### Calculated minimum direct gaps of crystals of four elements

The table below holds 15 crystals of four elements. Its columns give the minimum direct gaps. The values come from calculations with AM05 in Quantum ESPRESSO. The crystal structures were relaxed beforehand with LDA. Note the difference in origin: the mean atomic mass is set by the formula, while the other values are calculated.

```
crystal            minimum direct gap (eV)  mean atomic mass (u)
Cs2NaBiF6 (Fm-3m)                     5.32                    61
AlGa4As3P2 (R3m)                      1.02                    59
MgZn4SeS4 (R3m)                       1.76                    49
YSc2In2N5 (R3m)                       1.05                    48
Cs2NaScF6 (Fm-3m)                     7.17                    45
TiZnWO6 (Cm)                          2.64                    44
Cs2NaAlF6 (Fm-3m)                     7.65                    43
ScZnInO4 (R3m)                        1.57                    41
Li2TaSbO6 (R3)                        3.65                    41
Li2TaNbO6 (R3)                        3.59                    38
Zr2TiGeO8 (Pmm2)                      2.16                    36
Zr2TiSiO8 (Pmm2)                      2.35                    32
ScZnAlO4 (R3m)                        3.33                    29
RbKH4N2 (Pm)                          2.43                    20
KNaH4N2 (Pm)                          2.15                    12
```

The minimum direct gap does not follow the mean atomic mass in any clear way. Neither rises nor falls with the other. The minimum direct gap is largest for Cs2NaAlF6 (7.65 eV). It is smallest for AlGa4As3P2 (1.02 eV). Among the crystals that contain fluorine, 3 in all, the mean minimum direct gap is 6.71 eV. Among the remaining ones it is 2.31 eV.